Mean nearest-neighbour distance, density and density of states near the Fermi level for a set of crystals of space group P6_3/mmc

This table contains 19 crystals of space group P6_3/mmc and their mean nearest-neighbour distance, density and density of states near the Fermi level, each calculated with r2SCAN in VASP.

```
crystal,mean nearest-neighbour distance (Å),density (g/cm³),DOS within 0.2 eV of the Fermi level (states/eV per atom)
La3Al,3.2915,6.0,1.069
Zr3Pt,2.9225,9.6,1.000
Zr2MoN,2.4473,7.6,0.961
Co3Si,2.4106,8.4,0.918
CrMoN2,2.0640,8.1,0.621
Ni2Ge,2.3712,9.1,0.587
NbAs,2.6308,7.8,0.571
Ti2GaSi,2.5448,4.7,0.533
Ti2CdC,2.3499,6.1,0.508
Pd2Ge,2.5905,10.6,0.482
Pt2Ge,2.5624,16.3,0.443
Cr2AlN,2.1828,5.2,0.427
TiMoN2,2.1555,7.2,0.424
Hf2PbC,2.4914,13.4,0.359
ZrAs,2.7072,6.7,0.324
Ta2PC,2.3071,12.4,0.285
CdHg3,3.0779,11.7,0.266
InAu2,2.8045,14.8,0.250
LiB,1.9339,1.4,0.142
```

The density varies without clear dependence on the density of states near the Fermi level in this table. Moving down the group in the series Ni2Ge 0.587 states/eV per atom, Pd2Ge 0.482 states/eV per atom, Pt2Ge 0.443 states/eV per atom, the density of states near the Fermi level drops at each step.